### Table of maximum gap near the Fermi level, change in volume per atom and distance to the site's neighbours for point defects in crystals that contain gallium

The maximum gap near the Fermi level, change in volume per atom and distance to the site's neighbours of 16 point defects in crystals that contain gallium are given in the table. All of them were obtained from calculations with PBEsol in VASP.

| crystal | crystal structure | defect | max. gap near the Fermi level (eV) | change in volume (%) | mean distance to neighbours (Å) |
|---|---|---|---|---|---|
| AlGa2As2P | Pm | Mg-doped, cell of 24 atoms | 0.8 | 1.1 | 2.5226 |
| GaP | I-4m2 | 12.5% Zn, +1.5% biaxial strain in the (001) plane | 1.1 | −0.5 | 2.3400 |
| Ga2InAsP2 | P3m1 | 12.5% Si | 0.7 | 0.5 | 2.4386 |
| Al4GaSb5 | Imm2 | 20% Te | 0.6 | 1.2 | 2.7325 |
| Al2GaInSb4 | Cm | Cd-doped, cell of 32 atoms | 0.4 | −0.4 | 2.7590 |
| GaIn3AsP3 | Pmm2 | 16.7% Cd | 0.4 | −0.6 | 2.5425 |
| Ga2AsP | R3m | S-doped, cell of 32 atoms | 0.6 | 0.3 | 2.4529 |
| NaGaH4 | Cmcm | Li-doped, cell of 36 atoms | 4.4 | −3.5 | 2.2930 |
| Al3Ga2InN6 | P3m1 | Zn-doped, cell of 36 atoms | 1.3 | 0.6 | 2.0433 |
| AlGaB2N4 | R3m | Ge-doped, cell of 32 atoms | 2.6 | −0.5 | 1.8275 |
| Ga5InAs3P3 | Cm | 16.7% S | 0.6 | 1.1 | 2.4796 |
| Ga3AlN4 | P-43m | 16.7% Sn | 1.6 | 5.6 | 2.0830 |
| AlGa4Sb5 | Cm | Si-doped, cell of 30 atoms | 0.4 | −1.9 | 2.4240 |
| AlGa2AsP2 | I-4m2 | Sn-doped, cell of 30 atoms | 1.2 | 1.8 | 2.5711 |
| ScGaN2 | R-3m | 25% Ca | 1.5 | 2.9 | 2.2952 |
| GaInP2 | P3m1 | 12.5% Cd | 0.7 | −0.4 | 2.5021 |

Of the crystals in the table, Cd-doped Al2GaInSb4 has the largest distance to the site's neighbours (2.7590 Å) and Ge-doped AlGaB2N4 the smallest distance to the site's neighbours (1.8275 Å). On the whole, the distance to the site's neighbours goes down as the maximum gap near the Fermi level goes up: where the maximum gap near the Fermi level is larger, the distance to the site's neighbours is mostly smaller. An example that does not fit is Sn-doped AlGa2AsP2, whose maximum gap near the Fermi level of 1.2 eV is larger than the 0.4 eV of Si-doped AlGa4Sb5, while its distance to the site's neighbours, at 2.5711 Å, is larger than the 2.4240 Å of Si-doped AlGa4Sb5. Among the 4 crystals that contain nitrogen, the distance to the site's neighbours averages 2.0623 Å, while the other crystals average 2.5048 Å.